Computed values of band gap and volume per atom for crystals of space group Fm-3m

The table below lists the band gap and volume per atom of 16 crystals of space group Fm-3m, as calculated with PBEsol in the unnamed code. The column of mean atomic masses was derived from the formulas, not from the calculations.

<table>
<tr><th>crystal</th><th>mean atomic mass (u)</th><th>band gap (eV)</th><th>volume per atom (Å³)</th></tr>
<tr><td>Mg2Si</td><td>26</td><td>0.1</td><td>21.1</td></tr>
<tr><td>MnAl3</td><td>34</td><td>0.0</td><td>13.4</td></tr>
<tr><td>CoSi2</td><td>38</td><td>0.0</td><td>12.5</td></tr>
<tr><td>Ti3Si</td><td>43</td><td>0.0</td><td>15.0</td></tr>
<tr><td>YbH3</td><td>44</td><td>0.0</td><td>7.8</td></tr>
<tr><td>Mn3Si</td><td>48</td><td>0.0</td><td>10.8</td></tr>
<tr><td>Cs2AlTlH6</td><td>50</td><td>0.8</td><td>16.4</td></tr>
<tr><td>CsRb2MoF6</td><td>51</td><td>0.9</td><td>21.7</td></tr>
<tr><td>Rb2SnCl6</td><td>56</td><td>2.4</td><td>28.6</td></tr>
<tr><td>BeBr2</td><td>56</td><td>0.3</td><td>21.8</td></tr>
<tr><td>Li3Bi</td><td>57</td><td>0.4</td><td>18.4</td></tr>
<tr><td>Cs2BrCl6F</td><td>58</td><td>0.9</td><td>26.0</td></tr>
<tr><td>Fe3Ge</td><td>60</td><td>0.0</td><td>11.2</td></tr>
<tr><td>MnGa3</td><td>66</td><td>0.0</td><td>14.2</td></tr>
<tr><td>Ta8N7</td><td>103</td><td>0.0</td><td>11.0</td></tr>
<tr><td>CoSn3</td><td>104</td><td>0.0</td><td>20.9</td></tr>
</table>

The largest volume per atom in the table is found for Rb2SnCl6, at 28.6 Å³, and the smallest volume per atom for YbH3, at 7.8 Å³. Crystals with a larger volume per atom are generally found to have a larger band gap as well, although the trend is not followed in every case. An exception to this is found in Mg2Si and Cs2AlTlH6. The volume per atom of Mg2Si is larger (21.1 Å³ against 16.4 Å³), yet its band gap is smaller, at 0.1 eV compared with 0.8 eV. Averaged over the 3 crystals that contain caesium, the volume per atom comes to 21.4 Å³, against 15.9 Å³ for the crystals that do not.